Crystals of the CsCl type: lattice parameter a and transverse speed of sound

The table lists the lattice parameter a and transverse speed of sound of 11 crystals of the CsCl type, calculated with PET-MAD-S 1.6 in UPET 0.3.1.

```
crystal  a (Å)  transverse speed of sound (km/s)
LaAg     3.796                             1.054
KBr      3.985                             1.465
CsBr     4.324                             1.502
LuHg     3.619                             1.519
ZrNi     3.195                             1.534
YAu      3.599                             1.729
LaTe     3.947                             1.737
TaW      3.230                             1.791
YZn      3.568                             2.439
GaRu     2.998                             2.703
AlCo     2.820                             4.751
```

The table shows a tendency for the lattice parameter a to decrease as the transverse speed of sound increases. CsBr breaks the pattern relative to LaAg. Its transverse speed of sound is higher (1.502 km/s against 1.054 km/s), and still its lattice parameter a is larger (4.324 Å against 3.796 Å). The tendency fails again for LaTe against LuHg. With 1.737 km/s, LaTe has a higher transverse speed of sound than LuHg with 1.519 km/s, while its lattice parameter a, 3.947 Å, is larger than the 3.619 Å of LuHg. The transverse speed of sound ranges from 1.054 km/s for LaAg to 4.751 km/s for AlCo.